For 11 crystals that contain sulfur, we calculated the minimum direct gap, volume per atom, density and effective electron mass with r2SCAN, using VASP. The results are collected in the table below.

```
crystal               minimum direct gap (eV)  volume per atom (Å³)  density (g/cm³)  electron mass (mₑ)
Na2SO4 (Fddd)                             6.0                12.343              2.7                 0.5
AlAgS2 (P3m1)                             2.4                18.291              4.5                 0.2
Li2ScSbS4 (C2/m)                          1.6                19.121              3.4                 0.9
GaAgSeS (I2_12_12_1)                      1.2                23.057              5.2                 0.1
Mg2Zn3Se4S (R3m)                          2.3                23.385              4.2                 0.2
Sn2SeS3 (Imm2)                            1.0                24.550              4.7                 0.4
Mg3PbS4 (R3m)                             1.9                25.205              3.4                 0.8
Zn3Te2S (Cmc2_1)                          2.1                25.267              5.3                 0.1
BaAg2SnS4 (I222)                          1.3                25.376              4.9                 0.3
Cs3AgS (P6_3/mmc)                         2.0                54.443              3.3                 0.6
CsInMoS4 (F-43m)                          1.3                54.773              2.0                 1.0
```

On the whole, the effective electron mass falls as the density rises. One departure concerns Li2ScSbS4 and Na2SO4. With 3.4 g/cm³, Li2ScSbS4 has a higher density than Na2SO4 with 2.7 g/cm³, but its effective electron mass is larger: 0.9 mₑ compared with 0.5 mₑ. Splitting the table, we find a mean effective electron mass of 0.2 mₑ for the 3 crystals that contain selenium and of 0.6 mₑ for all others.